### Table of formation energy, density and mean nearest-neighbour distance for crystals that contain selenium

The values in the table are computed ones: the formation energy, density and mean nearest-neighbour distance of 19 crystals that contain selenium, from HSE06 runs in VASP. The mean atomic mass is included for reference and is simply worked out from the formula of each crystal. Bear in mind that these calculations say nothing about whether every crystal here can be made, and some are known only on paper.

| crystal | structure | formation energy (eV/atom) | density (g/cm³) | mean atomic mass (u) | mean nearest-neighbour distance (Å) |
|---|---|---|---|---|---|
| Ba5TeSe4 | I4/m | -2.2379 | 4.953 | 113.01 | 3.290 |
| Ca2Mg4Se3S3 | P2/m | -1.6974 | 3.405 | 42.54 | 2.713 |
| MgVSe2 | C2/m | -1.3860 | 4.920 | 58.30 | 2.689 |
| Ca2InAgSe4 | I-42m | -1.2279 | 4.023 | 77.34 | 2.676 |
| ZnBeSe2 | I-42d | -0.8926 | 4.860 | 58.08 | 2.296 |
| LiTaSe3 | R3c | -0.8782 | 6.440 | 84.96 | 2.467 |
| AlTlSe2 | I4/mcm | -0.8589 | 6.043 | 97.33 | 2.609 |
| Zn3HgSe4 | P-4m2 | -0.7182 | 6.012 | 89.08 | 2.497 |
| AlCdAsSe | R3m | -0.6776 | 4.784 | 73.32 | 2.485 |
| Cd4TeSeS2 | Cm | -0.6775 | 5.213 | 90.04 | 2.607 |
| Cd5HgSe2S4 | P3m1 | -0.6562 | 5.413 | 87.40 | 2.573 |
| AlIn3Ag4Se8 | C2 | -0.6084 | 5.445 | 89.67 | 2.553 |
| Pb2SeS | R-3m | -0.5785 | 7.812 | 131.36 | 3.016 |
| Zn2Hg2SeS3 | R3m | -0.5368 | 6.183 | 88.39 | 2.453 |
| CdCu2SnSe2S2 | Pc | -0.5106 | 5.213 | 72.53 | 2.397 |
| InAgTeSe | Pc | -0.4716 | 5.717 | 107.32 | 2.676 |
| AgBiSe2 | R3m | -0.2206 | 6.322 | 118.70 | 2.698 |
| Ge2TeSe | R3m | -0.1058 | 5.784 | 87.96 | 2.726 |
| Ge4Te3Se | Pm | -0.0767 | 5.865 | 94.04 | 2.709 |

The density and the mean atomic mass broadly move together here. Where the density is higher, the mean atomic mass is mostly higher too. Compare LiTaSe3 with Ba5TeSe4. Although LiTaSe3 has a higher density (6.440 g/cm³ versus 4.953 g/cm³), its mean atomic mass is lower (84.96 u versus 113.01 u). It can seem odd that Ba5TeSe4 is less dense than LiTaSe3 while having heavier atoms. The explanation is the volume per atom, 37.888 Å³ for Ba5TeSe4 against 21.906 Å³ for LiTaSe3. Among these crystals, Ca2Mg4Se3S3 has the lowest density, 3.405 g/cm³, while Pb2SeS has the highest density, 7.812 g/cm³.